Yttrium vacancies: maximum shift of a host atom, defect formation energy and outward shift of the neighbours

Values of maximum shift of a host atom, defect formation energy and outward shift of the neighbours for 9 yttrium vacancies are given below. They were computed with UPET using PET-OMat-S.

| crystal | crystal structure | defect | max. shift of a host atom (Å) | defect formation energy (eV) | mean outward shift of neighbours (Å) |
|---|---|---|---|---|---|
| YS | rock salt | Y vacancy, cell of 31 atoms | 0.01 | 1.13 | 0.0 |
| GdYSb2 | R-3m | Y vacancy, cell of 27 atoms | 0.03 | 4.67 | 0.0 |
| YNbBe2Si2 | P-3m1 | Y vacancy, cell of 23 atoms | 0.06 | 4.45 | 0.0 |
| YTiGe | P4/nmm | Y vacancy, cell of 23 atoms | 0.09 | 3.13 | 0.0 |
| YSc2AlN4 | P2 | Y vacancy (site 1 of 2), cell of 31 atoms | 0.22 | 8.15 | 0.1 |
| LaYAlGaO6 | R3 | Y vacancy, cell of 39 atoms | 0.29 | 11.76 | 0.3 |
| Y4Sn3 | I-43d | Y vacancy, cell of 27 atoms | 0.34 | 2.76 | −0.1 |
| Na3CaYSe4 | P-43m | Y vacancy, cell of 35 atoms | 0.61 | 7.55 | 0.6 |
| YMg | P-6m2 | Y vacancy (next to 3 Mg and 9 Y), cell of 23 atoms | 0.89 | 1.25 | 0.0 |

Outward shift of the neighbours and defect formation energy tend to rise together across the table. One exception: outward shift of the neighbours is 0.0 Å for the Y vacancy in YS and −0.1 Å for the Y vacancy in Y4Sn3, while defect formation energy is 1.13 eV for the Y vacancy in YS and 2.76 eV for the Y vacancy in Y4Sn3, so the defect formation energy of the Y vacancy in YS is lower despite its larger outward shift of the neighbours. Among the crystals listed, defect formation energy is highest for the Y vacancy in LaYAlGaO6 and lowest for the Y vacancy in YS, with 11.76 eV and 1.13 eV respectively. The defect energies assume neutral defects and exchange of atoms with the pure elements.